## Computed distance to the site's neighbours and change in volume per atom for point defects in crystals that contain bismuth

All values in the table were calculated with PBEsol using the unnamed code. They cover the distance to the site's neighbours and change in volume per atom of 11 point defects in crystals that contain bismuth.

```json
[
  {"crystal": "MgBi2O6", "crystal structure": "P4_2/mnm", "defect": "As-doped, cell of 36 atoms", "mean distance to neighbours (Å)": 1.892, "change in volume (%)": -3.176},
  {"crystal": "Bi", "crystal structure": "R-3m", "defect": "As-doped, cell of 32 atoms", "mean distance to neighbours (Å)": 3.135, "change in volume (%)": -1.081},
  {"crystal": "ScAlBi2O6", "crystal structure": "R3", "defect": "Sn-doped, cell of 30 atoms", "mean distance to neighbours (Å)": 2.293, "change in volume (%)": -0.805},
  {"crystal": "Ca4Bi2O", "crystal structure": "I4/mmm", "defect": "25% Te", "mean distance to neighbours (Å)": 3.276, "change in volume (%)": -0.726},
  {"crystal": "Li2NbBiO6", "crystal structure": "R-3", "defect": "14.3% Sn", "mean distance to neighbours (Å)": 2.067, "change in volume (%)": -0.350},
  {"crystal": "Al2BiP", "crystal structure": "R-3m", "defect": "5.56% Hf, −1.2% biaxial strain in the (0001) plane", "mean distance to neighbours (Å)": 2.558, "change in volume (%)": -0.207},
  {"crystal": "BiSeO", "crystal structure": "I4/mmm", "defect": "F-doped, cell of 30 atoms", "mean distance to neighbours (Å)": 2.501, "change in volume (%)": 0.436},
  {"crystal": "BiSb3Te5Se", "crystal structure": "P1", "defect": "I-doped, cell of 30 atoms", "mean distance to neighbours (Å)": 3.284, "change in volume (%)": 1.074},
  {"crystal": "Li3Bi", "crystal structure": "Fm-3m", "defect": "Ca-doped, cell of 32 atoms", "mean distance to neighbours (Å)": 3.118, "change in volume (%)": 5.242},
  {"crystal": "BiVO4", "crystal structure": "I4_1/a", "defect": "6.25% S", "mean distance to neighbours (Å)": 2.323, "change in volume (%)": 6.168},
  {"crystal": "Mg2BiAsO6", "crystal structure": "Cmcm", "defect": "8.33% P", "mean distance to neighbours (Å)": 2.182, "change in volume (%)": 8.229}
]
```

In this set, knowing the distance to the site's neighbours gives no useful indication of the change in volume per atom. Of the entries, 7 contain oxygen. Their mean distance to the site's neighbours is 2.362 Å, compared with 3.024 Å for the remainder.